Densities of crystals of space group Cm that contain germanium

This table lists the densities of 8 crystals of space group Cm that contain germanium. The values were calculated with r2SCAN in VASP. The mean atomic mass column was not calculated. It comes from the formula of each crystal.

```
crystal,density (g/cm³),mean atomic mass (u)
GeSnSb2Te5,6.0,119.21
HfTaSi3Ge,9.0,86.05
Ge3Sn,5.4,84.15
SiGe3Sn2,5.1,80.57
Ga7Ge5,6.4,70.93
Ge2SnS3,4.3,60.02
Si5Ge3SnC3,4.5,42.75
MgZnSi2GeO8,4.2,26.65
```

Of all crystals in the table, HfTaSi3Ge has the highest density, at 9.0 g/cm³. MgZnSi2GeO8 has the lowest density, at 4.2 g/cm³. Crystals with a higher density tend to have a higher mean atomic mass as well. This is a general trend and not a strict rule.

One exception can be seen when Ga7Ge5 is compared with Ge3Sn. Ga7Ge5 has the higher density, 6.4 g/cm³ against 5.4 g/cm³. But its mean atomic mass is lower, 70.93 u against 84.15 u. Density is the mean atomic mass over the volume per atom. For Ge3Sn, the mean atomic mass is higher than for Ga7Ge5. However, each atom of Ge3Sn occupies 25.7 Å³, while each atom of Ga7Ge5 occupies only 18.4 Å³. This extra room makes Ge3Sn the less dense of the two.